For 12 crystals that contain hafnium, the volume per atom, Poisson's ratio, bulk modulus and transverse speed of sound were calculated with PET-OMat-S, using UPET 0.3.1. The results are given in the table below.

```
crystal        structure  volume per atom (Å³)  Poisson's ratio  bulk modulus (GPa)  transverse speed of sound (km/s)
ErHfC4              Pmmm                 10.32            0.307               166.2                             2.641
Hf2WMoN4            P4mm                 10.92            0.313               288.5                             3.061
ZrHfTi2Si4Ge4         P2                 16.32            0.218               118.4                             3.549
HfTi2CN2            Imm2                 10.62            0.234               251.1                             4.455
HfNb5B4             P4/m                 13.10            0.226               226.8                             4.184
Sc2ZrHf5N2          Amm2                 18.64            0.257               109.5                             2.543
ZrHfO4             I-4m2                 14.36            0.369               179.2                             2.824
HfSiC2               R3m                 13.34            0.347               159.0                             2.751
Zr7HfC6N2           C2/m                 12.77            0.206               222.2                             4.663
Hf2SiSnO8          I-4m2                 12.16            0.429               197.0                             2.022
ZrHfTi2Si6Ge2         C2                 15.85            0.216               123.6                             3.824
MgHfSe3              R-3                 24.32            0.315                59.7                             2.049
```

As a general tendency, the bulk modulus is lower where the volume per atom is larger. An exception is found in HfNb5B4 and ErHfC4: although the volume per atom of HfNb5B4 is larger (13.10 Å³ against 10.32 Å³), its bulk modulus is higher than that of ErHfC4 (226.8 GPa against 166.2 GPa). Averaged over the 4 crystals that contain carbon, the volume per atom is 11.76 Å³. For the remaining crystals the mean is 15.71 Å³.